Computed electron affinity, energy above the bulk, mean nearest-neighbour distance and ionisation energy across sheets that contain selenium

For 7 sheets that contain selenium I computed the electron affinity, energy above the bulk, mean nearest-neighbour distance and ionisation energy with r2SCAN+D3(BJ) in VASP, and the results are collected in the table below.

| crystal | form | electron affinity (eV) | energy above the bulk (J/m²) | mean nearest-neighbour distance (Å) | ionisation energy (eV) |
|---|---|---|---|---|---|
| W2TeSe3 | 2 layers | 3.976 | 0.470 | 2.56 | 5.3 |
| In6Te2Se3S | 2 layers | 4.285 | 0.225 | 2.65 | 5.7 |
| Hf2Se3S | single layer | 4.996 | 0.327 | 2.61 | 6.0 |
| ZrPtSn2Se8 | single layer | 5.458 | 0.305 | 2.60 | 6.1 |
| PtSeS | single layer | 4.448 | 0.414 | 2.42 | 6.2 |
| Sn2Se3S | 2 layers | 5.255 | 0.307 | 2.64 | 6.3 |
| SnSeS | single layer | 5.173 | 0.289 | 2.62 | 6.5 |

Crystals with a larger mean nearest-neighbour distance tend to have a lower energy above the bulk, though the trend is not strict. This does not hold for W2TeSe3 and PtSeS: the mean nearest-neighbour distance of W2TeSe3 is larger (2.56 Å compared with 2.42 Å), but its energy above the bulk is higher, 0.470 J/m² against 0.414 J/m².